### Calculated outward shift of the neighbours, maximum gap near the Fermi level and maximum shift of a host atom, point defects in crystals that contain antimony

The table below lists the outward shift of the neighbours, maximum gap near the Fermi level and maximum shift of a host atom of 10 point defects in crystals that contain antimony, all calculated with r2SCAN in the unnamed plane-wave code.

| crystal | crystal structure | defect | mean outward shift of neighbours (Å) | max. gap near the Fermi level (eV) | max. shift of a host atom (Å) |
|---|---|---|---|---|---|
| Al2SbAs | R3m | Al vacancy (next to 1 As and 3 Sb), cell of 27 atoms | −0.30 | 0.5 | 0.393 |
| Al3Ga4Sb7 | R3m | Sb-on-Ga antisite (site 4 of 4), cell of 42 atoms | 0.27 | 0.2 | 0.291 |
| TaGa2SbO8 | Cmmm | O vacancy (next to 2 Ga and 1 Ta), cell of 23 atoms | 0.30 | 2.1 | 0.458 |
| CoSbS | P2_13 | Sb-on-Co antisite, cell of 24 atoms | 0.28 | 0.2 | 0.380 |
| Bi3SbTe5Se | – | Se-on-Bi antisite (site 1 of 3), sheet, cell of 20 atoms | 0.04 | 0.7 | 0.719 |
| In3Sb2As | Imm2 | Sb vacancy, cell of 29 atoms | −0.16 | 0.5 | 0.722 |
| Al4SbAs2P | P-42m | As-on-Sb antisite, cell of 64 atoms | −0.14 | 1.1 | 0.139 |
| NiSbO3 | R3 | Sb-on-Ni antisite (site 1 of 2), cell of 40 atoms | 0.16 | 1.4 | 0.475 |
| AlGaSbP | Cm | P-on-Sb antisite, −1.5% biaxial strain in the (10-10) plane, cell of 36 atoms | −0.20 | 0.7 | 0.216 |
| In4SbAsP2 | Pmm2 | P-on-In antisite (next to 1 As, 2 P and 1 Sb), cell of 32 atoms | −0.11 | 0.4 | 0.219 |

In this table, knowing the maximum shift of a host atom of a crystal said little about its maximum gap near the Fermi level.